### Calculated mean nearest-neighbour distance, formation energy and density of states near the Fermi level of crystals of two elements

Below, 9 crystals of two elements are compared by their mean nearest-neighbour distance, formation energy and density of states near the Fermi level. Every entry is a calculated result, obtained with rSCAN in VASP 6.6.1.

```
crystal             mean nearest-neighbour distance (Å)  formation energy (eV/atom)  DOS within 0.2 eV of the Fermi level (states/eV per atom)
Zr3C (R-3c)                                        2.30                     -0.4946                                                       0.83
InFe3 (Cu3Au type)                                 2.69                      0.1393                                                       0.57
FeCo (Pmm2)                                        2.44                     -0.1222                                                       0.58
Zr3O (R-3c)                                        2.27                     -1.5604                                                       0.38
W3Mo (R-3m)                                        2.73                      0.0033                                                       0.44
TaW2 (I4/mmm)                                      2.75                     -0.1161                                                       0.37
WSi (WC type)                                      2.51                     -0.0490                                                       0.30
IrMo (R-3m)                                        2.75                     -0.1217                                                       0.77
FeCo (CsCl type)                                   2.45                     -0.2181                                                       0.38
```

In this table, the formation energy and the density of states near the Fermi level show no clear relation. The density of states near the Fermi level ranges from 0.30 states/eV per atom for WSi to 0.83 states/eV per atom for Zr3C. Among the 3 entries that contain tungsten, the mean density of states near the Fermi level is 0.37 states/eV per atom. Among the other entries, it is 0.58 states/eV per atom.